For 10 crystals that contain lanthanum, the net spin moment per atom and degree of spin polarisation near the Fermi level given here were obtained from calculations with PBEsol, performed in GPAW 26.7.0.

\begin{tabular}{lrrr}
\hline
crystal & structure & net moment per atom (μB) & degree of spin polarisation (\%) \\
\hline
LaCrGe2 & Cmcm & 0.84 & 13.79 \\
LaTi2RuO6 & Cm & 0.30 & 99.51 \\
LaScRuBiO6 & R3 & 0.10 & 95.61 \\
LaZn2Fe & P4/mmm & 0.53 & 49.10 \\
LaMn2Ge2 & I4/mmm & 0.74 & 18.85 \\
La2MnAlO6 & P4/mmm & 0.33 & 48.30 \\
LaFeO3 & Imma & 0.59 & 63.35 \\
La2TiFeO6 & R-3 & 0.40 & 100.00 \\
LaTiAl2O6 & P-3m1 & 0.10 & 83.61 \\
LaCrAsO & P4/nmm & 0.57 & 21.08 \\
\hline
\end{tabular}

The 7 crystals that contain oxygen have a mean net spin moment per atom of 0.34 μB, while the remaining crystals have a mean of 0.70 μB. The table shows a tendency for the net spin moment per atom to decrease as the degree of spin polarisation near the Fermi level increases, such that crystals with a higher degree of spin polarisation near the Fermi level mostly have a smaller net spin moment per atom. One deviation concerns La2TiFeO6 and LaTiAl2O6. The degree of spin polarisation near the Fermi level is higher for La2TiFeO6, at 100.00 % against 83.61 %, but the net spin moment per atom of La2TiFeO6, 0.40 μB, is larger than that of LaTiAl2O6, 0.10 μB.